### Elastic constant C13 and bulk modulus across crystals of three elements

The table below lists the elastic constant C13 and bulk modulus of 14 crystals of three elements, calculated with PET-OMAD-S in UPET. The column for the mean atomic mass requires no calculation, as it is given by the formula of each crystal.

| crystal | structure | C13 (GPa) | mean atomic mass (u) | bulk modulus (GPa) |
|---|---|---|---|---|
| Cd2HgSe3 | I-4m2 | 45.6 | 110.39 | 50.9 |
| Zn2CuAg | P4/mmm | 111.3 | 75.54 | 114.4 |
| HfVN2 | R-3m | 193.3 | 64.36 | 260.1 |
| Hg2TeS | R3m | 33.8 | 140.21 | 46.2 |
| Zr5Al2C3 | R-3m | 67.1 | 54.61 | 123.8 |
| Ag2HgI4 | P-42m | 12.2 | 131.99 | 12.9 |
| HfTaC2 | P4/mmm | 95.4 | 95.87 | 267.5 |
| Ti6Ga2B | P-62m | 97.4 | 48.61 | 124.4 |
| AlGa3Sb4 | R3m | 24.6 | 90.40 | 48.3 |
| Al6CuAg | P4/mmm | 67.0 | 41.66 | 88.4 |
| Zn3CuAg | P3m1 | 58.8 | 73.51 | 94.8 |
| In2Bi3Sb | P-6m2 | 42.7 | 163.06 | 42.9 |
| LiZnPt6 | P4/mmm | 163.8 | 155.35 | 201.9 |
| ScNi2Si2 | I4/mmm | 133.1 | 43.70 | 147.3 |

The elastic constant C13 is highest for HfVN2, where it reaches 193.3 GPa, and lowest for Ag2HgI4, where it comes to 12.2 GPa. In most cases, a crystal with a higher bulk modulus also has a higher elastic constant C13, though this should be read as a tendency rather than a strict rule. HfTaC2 is one case that doesn't fit. Its bulk modulus of 267.5 GPa is higher than the 147.3 GPa of ScNi2Si2. Its elastic constant C13 of 95.4 GPa is lower than the 133.1 GPa of ScNi2Si2. Averaging over the 3 crystals that contain mercury, we obtain an elastic constant C13 of 30.5 GPa, whereas the rest of the table gives 95.9 GPa.